# Calculated volume per atom and bulk modulus for crystals of two elements

In this example, VASP and PBE were used to calculate the volume per atom and bulk modulus for 16 crystals of two elements, and the results are collected in the table below.

| crystal | structure | volume per atom (Å³) | bulk modulus (GPa) |
|---|---|---|---|
| CaCl2 | Pnnm | 29.1 | 22 |
| InAu | P4/mmm | 21.3 | 70 |
| Si7Ge | I-42m | 20.8 | 85 |
| CuCl | wurtzite | 20.0 | 48 |
| GeO2 | R32 | 19.4 | 41 |
| MnHg | CsCl type | 18.1 | 78 |
| Ti7Nb | Im-3m | 17.2 | 114 |
| SbO | Pm-3m | 17.0 | 107 |
| NbW2 | Fmmm | 16.7 | 257 |
| CaNi2 | cubic Laves | 15.6 | 91 |
| Zn3Au | Cu3Au type | 15.5 | 94 |
| NbRh3 | Cu3Au type | 14.7 | 254 |
| AlF3 | R-3c | 11.6 | 35 |
| TiO | Pm-3m | 11.3 | 206 |
| NbB2 | P6/mmm | 9.4 | 288 |
| MoH2 | fluorite | 7.2 | 210 |

- The largest volume per atom belongs to CaCl2, at 29.1 Å³. At the other end sits MoH2, whose volume per atom of 7.2 Å³ is the smallest in the table.
- As a general pattern, the bulk modulus tends to be lower where the volume per atom is larger. Some crystals may not follow it.
- Not every pair follows it. Compare Ti7Nb and AlF3: the volume per atom of Ti7Nb is 17.2 Å³, that of AlF3 is 11.6 Å³, but for the bulk modulus we find 114 GPa for Ti7Nb and 35 GPa for AlF3, so the bulk modulus of Ti7Nb is higher.
- Compare SbO and NbW2: their volume per atom is nearly the same (17.0 Å³ and 16.7 Å³), but their bulk modulus differs clearly (107 GPa and 257 GPa).